# Films with (10-10) faces that contain palladium compared by surface energy, mean nearest-neighbour distance, density of states near the Fermi level and work function

Calculations with PBE in VASP gave the surface energy, mean nearest-neighbour distance, density of states near the Fermi level and work function of the 9 films with (10-10) faces that contain palladium in this table.

| crystal | crystal structure | film | surface energy (J/m²) | mean nearest-neighbour distance (Å) | DOS within 0.2 eV of the Fermi level (states/eV per atom) | work function (eV) |
|---|---|---|---|---|---|---|
| CoPd(10-10) | R-3m | 4.6 Å | 1.64 | 2.455 | 1.3 | 4.73 |
| AuPdSn2(10-10) | P-3m1 | 3.7 Å | 0.62 | 2.714 | 0.5 | 4.33 |
| Pd(10-10) | hcp | 14.4 Å | 1.33 | 2.728 | 2.1 | 5.20 |
| PdBi(10-10) | NiAs type | 11.2 Å | 0.64 | 2.834 | 0.7 | 4.20 |
| FePd(10-10) | R-3m | 6.3 Å | 1.58 | 2.528 | 0.9 | 4.70 |
| NiPd(10-10) | R-3m | 6.2 Å | 1.62 | 2.500 | 1.6 | 4.88 |
| Ni2Pd(10-10) | CdI2 type | 4.6 Å | 1.80 | 2.429 | 1.8 | 4.81 |
| TiPdGe(10-10) | P-62m | 9.6 Å | 1.69 | 2.568 | 0.9 | 4.42 |
| Co2Pd(10-10) | CdI2 type | 11.4 Å | 1.85 | 2.441 | 1.1 | 4.74 |

Where the density of states near the Fermi level is higher, the work function tends to be larger as well. An exception: CoPd(10-10) has a higher density of states near the Fermi level than Co2Pd(10-10) (1.3 states/eV per atom against 1.1 states/eV per atom), and still its work function of 4.73 eV is smaller than that of Co2Pd(10-10), 4.74 eV. Of these, Pd(10-10) has the largest work function (5.20 eV) and PdBi(10-10) the smallest work function (4.20 eV).